Here we give the density, density of states near the Fermi level and volume per atom of 10 crystals of space group Pmm2 that contain nitrogen. The values come from PBEsol calculations in VASP. Unlike the other columns, the mean atomic mass follows directly from the formula.

```json
[
  {"crystal": "Al2In2PN3", "density (g/cm³)": 4.98, "mean atomic mass (u)": 44.6, "DOS within 0.2 eV of the Fermi level (states/eV per atom)": 0.083, "volume per atom (Å³)": 14.8},
  {"crystal": "TaNb3As2N2", "density (g/cm³)": 9.54, "mean atomic mass (u)": 79.7, "DOS within 0.2 eV of the Fermi level (states/eV per atom)": 0.201, "volume per atom (Å³)": 13.9},
  {"crystal": "AlB3Sb2N2", "density (g/cm³)": 5.14, "mean atomic mass (u)": 41.4, "DOS within 0.2 eV of the Fermi level (states/eV per atom)": 0.201, "volume per atom (Å³)": 13.4},
  {"crystal": "ZrHf3CN3", "density (g/cm³)": 12.10, "mean atomic mass (u)": 85.1, "DOS within 0.2 eV of the Fermi level (states/eV per atom)": 0.288, "volume per atom (Å³)": 11.7},
  {"crystal": "TaMoCN", "density (g/cm³)": 12.00, "mean atomic mass (u)": 75.7, "DOS within 0.2 eV of the Fermi level (states/eV per atom)": 0.116, "volume per atom (Å³)": 10.5},
  {"crystal": "HfTiNb2N4", "density (g/cm³)": 9.30, "mean atomic mass (u)": 58.5, "DOS within 0.2 eV of the Fermi level (states/eV per atom)": 0.423, "volume per atom (Å³)": 10.4},
  {"crystal": "Ti3TaN4", "density (g/cm³)": 8.02, "mean atomic mass (u)": 47.6, "DOS within 0.2 eV of the Fermi level (states/eV per atom)": 0.654, "volume per atom (Å³)": 9.9},
  {"crystal": "HfVMo2N4", "density (g/cm³)": 10.13, "mean atomic mass (u)": 59.7, "DOS within 0.2 eV of the Fermi level (states/eV per atom)": 0.318, "volume per atom (Å³)": 9.8},
  {"crystal": "HfCrN2", "density (g/cm³)": 11.03, "mean atomic mass (u)": 64.6, "DOS within 0.2 eV of the Fermi level (states/eV per atom)": 0.222, "volume per atom (Å³)": 9.7},
  {"crystal": "TaCr2MoN4", "density (g/cm³)": 9.93, "mean atomic mass (u)": 54.6, "DOS within 0.2 eV of the Fermi level (states/eV per atom)": 0.479, "volume per atom (Å³)": 9.1}
]
```

Crystals with a higher density of states near the Fermi level mostly have a smaller volume per atom. There are exceptions. HfCrN2 and HfTiNb2N4 are a counterexample. With 0.423 states/eV per atom against 0.222 states/eV per atom, HfTiNb2N4 has the higher density of states near the Fermi level. But its volume per atom is larger: 10.4 Å³, against 9.7 Å³ for HfCrN2. The volume per atom is largest for Al2In2PN3 (14.8 Å³) and smallest for TaCr2MoN4 (9.1 Å³). Group the crystals that contain molybdenum. There are 3 of them, with a mean volume per atom of 9.8 Å³. The others average 12.0 Å³.